### Calculated outward shift of the neighbours and maximum shift of a host atom for nickel vacancies

Below are 13 nickel vacancies. For each, the outward shift of the neighbours and maximum shift of a host atom were calculated with PBEsol, using VASP.

| crystal | crystal structure | defect | mean outward shift of neighbours (Å) | max. shift of a host atom (Å) |
|---|---|---|---|---|
| Al2CoNi3 | P4mm | Ni vacancy (site 2 of 3), cell of 23 atoms | -0.132 | 0.248 |
| NiSi | P2_13 | Ni vacancy, cell of 31 atoms | -0.077 | 0.140 |
| CoNiSi4 | P4/mmm | Ni vacancy, −2% biaxial strain in the (001) plane, cell of 23 atoms | -0.062 | 0.063 |
| ZrZnNi4 | F-43m | Ni vacancy, cell of 23 atoms | -0.059 | 0.074 |
| InNi2AuBi | P3m1 | Ni vacancy (next to 3 Au, 2 Bi, 3 In and 3 Ni), cell of 29 atoms | -0.036 | 0.130 |
| Ni3Si | P4/mmm | Ni vacancy (site 1 of 2), +2% biaxial strain in the (001) plane, cell of 31 atoms | -0.033 | 0.065 |
| Al4NiCuW2 | P4/mmm | Ni vacancy, cell of 31 atoms | 0.000 | 0.008 |
| NiS | P4_2/mmc | Ni vacancy, cell of 31 atoms | 0.020 | 0.162 |
| Na5NiSO2 | P4/mmm | Ni vacancy, cell of 35 atoms | 0.061 | 0.111 |
| NiO2 | – | Ni vacancy, sheet, cell of 35 atoms | 0.082 | 0.084 |
| GeNi2O4 | spinel | Ni vacancy, cell of 27 atoms | 0.088 | 0.127 |
| BaNiSe2 | R-3m | Ni vacancy, cell of 31 atoms | 0.161 | 0.196 |
| RbNiCl3 | P6_3/mmc | Ni vacancy, cell of 29 atoms | 0.207 | 0.280 |

Among these crystals, the maximum shift of a host atom of the Ni vacancy in RbNiCl3 is largest, namely 0.280 Å. That of the Ni vacancy in Al4NiCuW2 is smallest, namely 0.008 Å. Knowing the maximum shift of a host atom of a crystal in this table does not tell us much about its outward shift of the neighbours.